# Calculated mean nearest-neighbour distance and effective electron mass for crystals of space group Cm

For 14 crystals of space group Cm, mean nearest-neighbour distance and effective electron mass were computed at the PBE level with SIESTA 5.4.2, as listed below.

| crystal | mean nearest-neighbour distance (Å) | electron mass (mₑ) |
|---|---|---|
| Mg2Zn2SeS3 | 2.405 | 0.20 |
| AlGaInAs3 | 2.520 | 0.03 |
| Al3In2Sb2P3 | 2.505 | 0.09 |
| Al3InO6 | 1.896 | 0.33 |
| Mg2HfGeO6 | 1.959 | 0.38 |
| MgTi2ZnO6 | 1.871 | 1.57 |
| Zn4CdSeS4 | 2.401 | 0.14 |
| MgCdO2 | 2.063 | 0.21 |
| AlGaInP3 | 2.419 | 0.12 |
| Al4InSb2P3 | 2.474 | 0.41 |
| AlGa2InO6 | 1.881 | 0.24 |
| AlGaInN3 | 1.966 | 0.15 |
| Al3Ga3In2N8 | 1.955 | 0.16 |
| ScAl2GaO6 | 1.837 | 0.38 |

A larger effective electron mass tends to go with a smaller mean nearest-neighbour distance in this set. Al4InSb2P3 and Al3Ga3In2N8 go against this: Al4InSb2P3 has the larger effective electron mass (0.41 mₑ against 0.16 mₑ), yet its mean nearest-neighbour distance is larger, 2.474 Å against 1.955 Å. The 3 crystals that contain zinc have a mean effective electron mass of 0.64 mₑ, the others one of 0.23 mₑ. The effective electron mass ranges from 0.03 mₑ for AlGaInAs3 to 1.57 mₑ for MgTi2ZnO6. Effective electron mass down the group, one element varied: AlGaInN3 0.15 mₑ, AlGaInP3 0.12 mₑ, AlGaInAs3 0.03 mₑ. Each step is a decrease.